### Crystals that contain phosphorus: density and volume per atom

Listed here are 9 crystals that contain phosphorus together with their density and volume per atom, each obtained from a SevenNet-0 calculation in SevenNet.

```
crystal            density (g/cm³)  volume per atom (Å³)
KNa5P2 (P-6m2)               1.699                26.392
Th2AsPTe2 (P-4m2)            8.452                27.020
CoCuSbP (P3m1)               7.262                15.732
AlPO4 (P3_221)               2.450                13.776
Al2In3P5 (I-4m2)             3.840                23.925
Ga4Sb2AsP (Cm)               5.076                25.691
GaIn3As2P2 (Fmm2)            4.947                26.267
BaMn2P2 (I4/mmm)             5.452                18.833
Ga5Sb2AsP2 (Cm)              4.946                24.478
```

For the crystals listed, the density and the volume per atom appear to be unrelated in any clear way. The density of a crystal is its mean atomic mass over its volume per atom. When mass is given in u and volume in Å³, the quotient times 1.6605 is the density in g/cm³. The density ranges from 1.699 g/cm³ for KNa5P2 to 8.452 g/cm³ for Th2AsPTe2.